The table lists the band gap, mean nearest-neighbour distance and density of 11 crystals of three elements, as calculated with r2SCAN in GPAW. The mean atomic mass is given by the formula of each crystal and does not come from the calculations.

| crystal | mean atomic mass (u) | band gap (eV) | mean nearest-neighbour distance (Å) | density (g/cm³) |
|---|---|---|---|---|
| Bi2SbTe3 (P-3m1) | 153.75 | 0.00 | 3.195 | 7.9 |
| In3Ni2Pd (Cmmm) | 94.71 | 0.00 | 2.655 | 8.7 |
| AlGaRh2 (Heusler) | 75.63 | 0.00 | 2.596 | 9.3 |
| Na3BiSe4 (I-43m) | 74.23 | 0.39 | 2.784 | 4.6 |
| InAgS2 (I-42d) | 71.70 | 0.80 | 2.500 | 4.8 |
| ZrNb5N6 (R32) | 53.32 | 0.00 | 2.197 | 8.2 |
| Co4Si3Ge (P2_1) | 49.08 | 0.00 | 2.279 | 6.9 |
| LiTaO3 (cubic perovskite) | 47.18 | 2.84 | 2.128 | 6.4 |
| Zr3Ti2N5 (C2/m) | 43.94 | 0.00 | 2.173 | 6.6 |
| SrHCl (P6_3/mmc) | 41.36 | 4.19 | 2.628 | 3.4 |
| LiAlGe (half-Heusler) | 35.52 | 0.30 | 2.592 | 3.3 |

The band gap broadly runs against the density: where the density is higher, the band gap is mostly smaller. One exception concerns LiTaO3 and LiAlGe. The density is higher for LiTaO3 (6.4 g/cm³) than for LiAlGe (3.3 g/cm³), while the band gap of LiTaO3, at 2.84 eV, is larger than that of LiAlGe, at 0.30 eV. Of all crystals listed, AlGaRh2 has the highest density (9.3 g/cm³), while LiAlGe has the lowest (3.3 g/cm³).